### Table of longitudinal speed of sound and volume per atom for crystals of space group Fmm2

Using MACE 0.3.16 with MACE-MPA-0, longitudinal speed of sound and volume per atom were calculated for 13 crystals of space group Fmm2. The table gives the results.

```
crystal,longitudinal speed of sound (km/s),volume per atom (Å³)
Na4Mg2Se3S,4.13,28.1
Ga2Ag2TeSe3,3.29,27.1
Al2B2Sb3P,4.94,21.2
Ag2Hg4Pd3,2.88,18.7
Ta3Si4Ge2,5.62,15.2
MnFePt,4.23,13.8
W3Si5Ge,7.26,13.8
Al2Ni12BiSb,5.11,12.3
Nb4C3N,7.53,11.6
MnFeCo,4.68,11.2
Hf4TaNb2VN8,6.41,11.0
Ta2V2C3N,6.47,10.4
FeCoNi2B2,7.06,8.8
```

Broadly, where the longitudinal speed of sound is higher, the volume per atom is smaller. W3Si5Ge and MnFeCo go against this: W3Si5Ge has the higher longitudinal speed of sound (7.26 km/s against 4.68 km/s), yet its volume per atom is larger, 13.8 Å³ against 11.2 Å³. Here too the tendency breaks down. With 7.53 km/s, Nb4C3N has a higher longitudinal speed of sound than Ta2V2C3N (6.47 km/s). Its volume per atom of 11.6 Å³ is nonetheless larger than the 10.4 Å³ found for Ta2V2C3N. Of all entries, Nb4C3N has the highest longitudinal speed of sound (7.53 km/s) and Ag2Hg4Pd3 the lowest (2.88 km/s). Mean longitudinal speed of sound: 6.80 km/s for the 3 crystals that contain nitrogen, 4.92 km/s for all others.